We calculate the band gaps of 6 crystals of three elements. We use LDA and run the calculations in VASP 6.6.1. The table below shows the results. The crystal structures come from an earlier relaxation with PBEsol. The column of mean atomic mass needs no calculation. The formula determines it.

\begin{tabular}{lrrr}
\hline
crystal & structure & mean atomic mass (u) & band gap (eV) \\
\hline
NbVGa6 & C2/m & 70 & 0.0 \\
Co4PtGe & P-6m2 & 84 & 0.0 \\
BaTaTe3 & P6\_3/mmc & 140 & 0.0 \\
Sc5InN6 & C2/m & 35 & 0.3 \\
TaVO5 & Pmn2\_1 & 45 & 1.6 \\
ZrSiO4 & P4/nbm & 31 & 3.4 \\
\hline
\end{tabular}

As a rule, a higher mean atomic mass comes with a smaller band gap. The rule is a tendency, not a law. An exception is TaVO5 against Sc5InN6: TaVO5 has the higher mean atomic mass of the two (45 u against 35 u), yet its band gap of 1.6 eV is larger than that of Sc5InN6 (0.3 eV).